For this sheet I ran HSE06 calculations in the unnamed plane-wave code on 15 bismuth-doped crystals. The table gives the resulting change in volume per atom and distance to the site's neighbours.

```
crystal,crystal structure,defect,change in volume (%),mean distance to neighbours (Å)
La3SnO3,C2/m,"Bi-doped, cell of 28 atoms",0.405,3.866
Ga4SnSb2Se,I-42m,"Bi-doped, cell of 40 atoms",0.509,2.711
CuSn2Sb3,Cc,"Bi-doped, cell of 36 atoms",0.931,2.987
InTe,rock salt,"Bi-doped, cell of 32 atoms",1.278,3.143
CdSe,rock salt,"Bi-doped, cell of 32 atoms",1.543,2.893
Pt2Ge,P31m,"Bi-doped, cell of 54 atoms",1.561,2.738
In2Si2O7,C2/m,"Bi-doped, cell of 33 atoms",1.986,2.361
Si2Ge9C,P3m1,"Bi-doped, cell of 36 atoms",2.619,2.685
ZnTe,wurtzite,"Bi-doped, cell of 36 atoms",2.654,3.057
CaTiGeO5,C2/c,"Bi-doped, cell of 32 atoms",2.724,2.072
MoP,WC type,"Bi-doped, cell of 36 atoms",3.546,2.653
ScVO4,I4_1/a,"Bi-doped, cell of 24 atoms",4.028,1.982
SiO2,C2/c,"Bi-doped, cell of 24 atoms",4.862,2.080
BaRuO3,R-3m,"Bi-doped, cell of 30 atoms",5.588,2.156
NiSi2,fluorite,"Bi-doped, cell of 48 atoms",5.743,2.727
```

The distance to the site's neighbours and the change in volume per atom tend to move in opposite directions: where the distance to the site's neighbours is larger, the change in volume per atom is mostly smaller. One counterexample is Bi-doped ZnTe compared with Bi-doped Ga4SnSb2Se. Its distance to the site's neighbours is larger (3.057 Å versus 2.711 Å), while its change in volume per atom is larger (2.654 % versus 0.509 %). Split into two groups, the table gives a mean distance to the site's neighbours of 3.188 Å for the 3 crystals that contain tin and 2.546 Å for all others.